Below are 9 bismuth-doped crystals with their distance to the site's neighbours, substitution energy and maximum gap near the Fermi level. The values come from PBEsol calculations in GPAW.

| crystal | crystal structure | defect | mean distance to neighbours (Å) | substitution energy (eV) | max. gap near the Fermi level (eV) |
|---|---|---|---|---|---|
| TiGeO3 | – | Bi-doped, sheet, cell of 30 atoms | 2.085 | 1.305 | 1.638 |
| GeO2 | P4_2/mnm | Bi-doped, cell of 24 atoms | 2.125 | 4.154 | 0.227 |
| Si4SnC5 | P3m1 | Bi-doped, cell of 40 atoms | 2.209 | 2.977 | 0.609 |
| Cs3Sb2Cl9 | P321 | Bi-doped, cell of 28 atoms | 2.695 | -0.363 | 2.269 |
| SiSn3S8 | – | Bi-doped, sheet, cell of 24 atoms | 2.703 | 1.290 | 0.820 |
| Al2AsP | R3m | Bi-doped, cell of 52 atoms | 2.639 | 1.602 | 1.102 |
| SiGe | R3m | Bi-doped, cell of 30 atoms | 2.661 | 1.532 | 0.307 |
| GaAlSb2 | P-4m2 | Bi-doped, cell of 32 atoms | 2.716 | 0.427 | 0.363 |
| Si3GeSn | Cm | Bi-doped, cell of 30 atoms | 2.686 | 1.077 | 0.332 |

The distance to the site's neighbours ranges from 2.085 Å for Bi-doped TiGeO3 to 2.716 Å for Bi-doped GaAlSb2. There is a general tendency for the distance to the site's neighbours to decrease as the substitution energy increases.

Compare Bi-doped Si4SnC5 with Bi-doped TiGeO3: the substitution energy is 2.977 eV and 1.305 eV respectively, so Bi-doped Si4SnC5 has the higher substitution energy, yet its distance to the site's neighbours is larger (2.209 Å against 2.085 Å). Bi-doped TiGeO3 and Bi-doped SiSn3S8 have nearly the same substitution energy (1.305 eV and 1.290 eV) but clearly different distances to the site's neighbours (2.085 Å and 2.703 Å).

Defect energies here are for neutral defects, with atoms exchanged with the pure elements.